The table below lists 8 crystals that contain silicon with their Young's modulus and formation energy. All values were calculated with MACE-MPA-0 in MACE. Whether all of these crystals can be made is not something these calculations answer. Some of them exist only on paper so far.

| crystal | structure | Young's modulus (GPa) | formation energy (eV/atom) |
|---|---|---|---|
| Hf2SiGeO8 | Pm | 280.82 | -2.89 |
| Co3RhSi4 | R3 | 302.01 | -0.65 |
| PdPtRu2Si4 | Pm | 213.74 | -0.65 |
| Li9Si4 | P6_3/mmc | 67.75 | -0.25 |
| NaGaSi | P4/nmm | 43.45 | -0.04 |
| Pd2SiGe | Pmc2_1 | 131.64 | -0.49 |
| Si9C | Imm2 | 109.67 | 0.14 |
| HfTi2Co3SiGe2 | Pm | 197.89 | -0.67 |

Among these crystals, Si9C has the highest formation energy (0.14 eV/atom) and Hf2SiGeO8 the lowest (-2.89 eV/atom). If you compare pairs of crystals, the one with the higher Young's modulus mostly has the lower formation energy. An example that breaks the pattern: Co3RhSi4 (Young's modulus 302.01 GPa, formation energy -0.65 eV/atom) and HfTi2Co3SiGe2 (Young's modulus 197.89 GPa, formation energy -0.67 eV/atom). Although the Young's modulus of Co3RhSi4 is higher, its formation energy is higher.